The table lists distance to the site's neighbours and maximum atomic spin moment for 13 point defects in crystals that contain oxygen, calculated with PBEsol in the unnamed code.

| crystal | crystal structure | defect | mean distance to neighbours (Å) | max. spin moment of an atom (μB) |
|---|---|---|---|---|
| Ti2O3 | R-3c | Mn-doped, cell of 40 atoms | 2.09 | 3.70 |
| Ta2NiO6 | P4_2/mnm | Al-doped, cell of 36 atoms | 1.96 | 1.39 |
| HfO2 | P4_2/nmc | 25% W | 2.03 | 1.08 |
| SrRuO3 | Imma | Ca-doped, cell of 30 atoms | 2.39 | 0.94 |
| LaNbO4 | I4_1/a | Re-doped, cell of 48 atoms | 1.85 | 0.87 |
| LaAlO3 | R-3c | 12.5% Ru | 2.01 | 0.61 |
| Ca2Nb2O7 | Fd-3m | Na-doped, cell of 44 atoms | 2.36 | 0.33 |
| LuVO4 | I4_1/amd | 4.17% P | 2.11 | 0.32 |
| MgZnO2 | Pmc2_1 | Ag-doped, cell of 32 atoms | 2.19 | 0.30 |
| LaN3O6 | R3m | 16.7% C | 1.24 | 0.16 |
| CaTiGeO5 | C2/c | Ga-doped, cell of 32 atoms | 1.83 | 0.15 |
| Li3AsO4 | Pmn2_1 | Cl-doped, cell of 32 atoms | 2.32 | 0.14 |
| La2TiBiO6 | R3 | Zr-doped, cell of 40 atoms | 2.03 | 0.11 |

No clear relation between distance to the site's neighbours and maximum atomic spin moment is seen in this table. LaN3O6 with 16.7% C has the smallest distance to the site's neighbours in the table, at 1.24 Å. The largest distance to the site's neighbours, 2.39 Å, is found for Ca-doped SrRuO3.